Results for crystals of space group P-3m1: elastic constant C12, formation energy, elastic constant C13 and elastic constant C11

For 8 crystals of space group P-3m1, elastic constant C12, formation energy, elastic constant C13 and elastic constant C11 were calculated with PBE+D3(BJ) in VASP. The table sums up what came out.

\begin{tabular}{lrrrr}
\hline
crystal & C12 (GPa) & formation energy (eV/atom) & C13 (GPa) & C11 (GPa) \\
\hline
BiTe & 19.15 & -0.1980 & 30 & 77.8 \\
SnBi2Sb2Te7 & 18.20 & -0.2019 & 30 & 80.4 \\
WSnS4 & 58.61 & -0.4823 & 8 & 192.4 \\
ZrSnSe4 & 26.21 & -0.8526 & 12 & 109.8 \\
Hf2TiSe6 & 22.42 & -1.2468 & 11 & 115.4 \\
ZrTiS4 & 27.55 & -1.5049 & 8 & 140.4 \\
ZrHfS4 & 27.08 & -1.6792 & 9 & 142.7 \\
Li2MgO2 & 66.52 & -2.3329 & 55 & 248.6 \\
\hline
\end{tabular}

In most cases a higher formation energy goes along with a lower elastic constant C11. WSnS4 goes against this: its formation energy is higher than that of Hf2TiSe6 (-0.4823 eV/atom against -1.2468 eV/atom), yet its elastic constant C11 is higher (192.4 GPa against 115.4 GPa). Crystals that contain tin (3 of them) average -0.5123 eV/atom in formation energy, compared with -1.3924 eV/atom for the remainder.